Tabulated ionisation energy, electron affinity and minimum direct gap of films with (111) faces

The table below lists the ionisation energy, electron affinity and minimum direct gap of 7 films with (111) faces, as calculated with PBE in CP2K.

| crystal | crystal structure | film | ionisation energy (eV) | electron affinity (eV) | minimum direct gap (eV) |
|---|---|---|---|---|---|
| CdF2(111) | – | 10 Å, F at the surface | 8.327 | 5.2 | 3.37 |
| BaF2(111) | fluorite | 18.0 Å | 7.221 | 1.1 | 6.18 |
| CaCl2(111) | – | 8 Å, Cl at the surface | 7.522 | 2.4 | 5.31 |
| CeO2(111) | fluorite | 9.3 Å | 6.258 | 4.5 | 1.84 |
| K2PtBr6(111) | Fm-3m | 17.3 Å | 6.229 | 5.0 | 1.29 |
| Cd3Br2F4(111) | – | 10 Å, Br at the surface | 7.313 | 5.3 | 2.05 |
| Si(111) | diamond | 12.6 Å, H-capped | 4.766 | 3.6 | 1.69 |

The data indicate that ionisation energy and minimum direct gap tend to increase together. A higher ionisation energy is mostly accompanied by a larger minimum direct gap. One exception is CdF2(111), compared with BaF2(111). Although the ionisation energy of CdF2(111) is higher (8.327 eV against 7.221 eV), its minimum direct gap (3.37 eV) is smaller than that of BaF2(111) (6.18 eV).